For 14 crystals of space group P31m that contain arsenic, the table gives bulk modulus, Young's modulus, lattice parameter c and formation energy. The values come from PET-OMat-S calculations that I run in UPET. These calculations do not show whether all of these crystals can be made, and some of them exist only on paper.

```json
[
  {"crystal": "Ca6As3Br2Cl", "bulk modulus (GPa)": 31.61, "Young's modulus (GPa)": 20.45, "c (Å)": 7.538, "formation energy (eV/atom)": -1.61},
  {"crystal": "AlGa2In3Sb3As3", "bulk modulus (GPa)": 43.02, "Young's modulus (GPa)": 54.25, "c (Å)": 7.247, "formation energy (eV/atom)": -0.13},
  {"crystal": "Al2GaIn3Sb3As3", "bulk modulus (GPa)": 44.37, "Young's modulus (GPa)": 56.09, "c (Å)": 7.238, "formation energy (eV/atom)": -0.15},
  {"crystal": "Al3In3Sb2AsP3", "bulk modulus (GPa)": 53.47, "Young's modulus (GPa)": 69.78, "c (Å)": 7.017, "formation energy (eV/atom)": -0.21},
  {"crystal": "AlGa2In3As6", "bulk modulus (GPa)": 51.47, "Young's modulus (GPa)": 74.35, "c (Å)": 6.939, "formation energy (eV/atom)": -0.28},
  {"crystal": "Ca3Zn6BiAs3P2", "bulk modulus (GPa)": 53.68, "Young's modulus (GPa)": 75.13, "c (Å)": 7.071, "formation energy (eV/atom)": -0.58},
  {"crystal": "AlGa2In3As3P3", "bulk modulus (GPa)": 58.76, "Young's modulus (GPa)": 80.94, "c (Å)": 6.819, "formation energy (eV/atom)": -0.27},
  {"crystal": "Ga5InAs3P3", "bulk modulus (GPa)": 62.35, "Young's modulus (GPa)": 94.64, "c (Å)": 6.622, "formation energy (eV/atom)": -0.32},
  {"crystal": "Ga6As3P2N", "bulk modulus (GPa)": 73.75, "Young's modulus (GPa)": 113.62, "c (Å)": 6.354, "formation energy (eV/atom)": -0.29},
  {"crystal": "In6AsN5", "bulk modulus (GPa)": 101.15, "Young's modulus (GPa)": 117.74, "c (Å)": 6.004, "formation energy (eV/atom)": 0.06},
  {"crystal": "Al6AsP2N3", "bulk modulus (GPa)": 106.02, "Young's modulus (GPa)": 146.09, "c (Å)": 5.857, "formation energy (eV/atom)": -0.65},
  {"crystal": "Ga6AsN5", "bulk modulus (GPa)": 135.70, "Young's modulus (GPa)": 209.95, "c (Å)": 5.459, "formation energy (eV/atom)": -0.34},
  {"crystal": "Al6AsN5", "bulk modulus (GPa)": 154.74, "Young's modulus (GPa)": 228.95, "c (Å)": 5.227, "formation energy (eV/atom)": -1.13},
  {"crystal": "B6AsP2N3", "bulk modulus (GPa)": 200.12, "Young's modulus (GPa)": 353.23, "c (Å)": 4.936, "formation energy (eV/atom)": -0.13}
]
```

I see a tendency for the Young's modulus to be lower in crystals whose lattice parameter c is larger. Ca3Zn6BiAs3P2 and Al3In3Sb2AsP3 go against this: Ca3Zn6BiAs3P2 has the larger lattice parameter c (7.071 Å against 7.017 Å), yet its Young's modulus is higher, 75.13 GPa against 69.78 GPa. The mean lattice parameter c is 5.639 Å among the crystals that contain nitrogen (there are 6) and 7.061 Å among the others.